Calculated volume per atom and density for crystals that contain sulfur

The volume per atom and density of 10 crystals that contain sulfur were calculated with LDA, using SIESTA 5.4.2, and are collected in the table.

```
crystal,structure,volume per atom (Å³),density (g/cm³)
ZnPb5Se2S4,Amm2,24.5,7.82
Mg8Se5S3,R3m,24.5,2.90
In2S3,R-3c,21.7,4.98
Pt2Te2SeS,P3m1,20.9,10.03
Zn3SeS2,Imm2,20.0,4.70
Zn3CdS4,P3m1,19.8,4.59
TaNbW2Se4S4,P-6m2,18.9,7.94
Ta3SnS8,Imm2,18.6,6.84
ReWS4,P-6m2,16.6,8.33
Sc2SN,P4/mmm,13.8,4.09
```

The volume per atom shows no systematic dependence on the density among these crystals. The density follows from the mean atomic mass in u divided by the volume per atom in Å³, multiplied by 1.6605 to convert to g/cm³. The density of Pt2Te2SeS, 10.03 g/cm³, is the highest density in the set. At the other end lies Mg8Se5S3, with 2.90 g/cm³.

LDA usually gives volumes slightly smaller than measured, and hence densities slightly too high. These calculations do not settle whether all the crystals considered can be made, and several exist only on paper.